We calculated the band gaps of 7 crystals that contain magnesium with LDA, using Quantum ESPRESSO 7.5. The results are shown in the table below. These calculations did not relax the structures themselves. The structures had already been relaxed with PBE. The mean atomic mass in the table comes from the formula of each crystal, not from the calculations.

```
crystal,mean atomic mass (u),band gap (eV)
Mg2HgS3 (P6_3mc),57.56,0.9
MgSiN2 (P-6m2),20.10,0.2
MgGeN2 (P-6m2),31.24,0.0
MgZnO2 (P-4m2),30.42,1.8
MgCo6P4 (P-6m2),45.62,0.0
MgSnN2 (P-6m2),42.76,0.0
MgPbO2 (P4/nmm),65.88,1.7
```

If we compare the mean atomic mass with the band gap, no clear pattern appears. Knowing one of them here does not tell us much about the other. On average, the band gap is 0.1 eV for the 3 crystals that contain nitrogen and 1.1 eV for all the others.

Band gaps calculated with LDA are usually smaller than measured ones.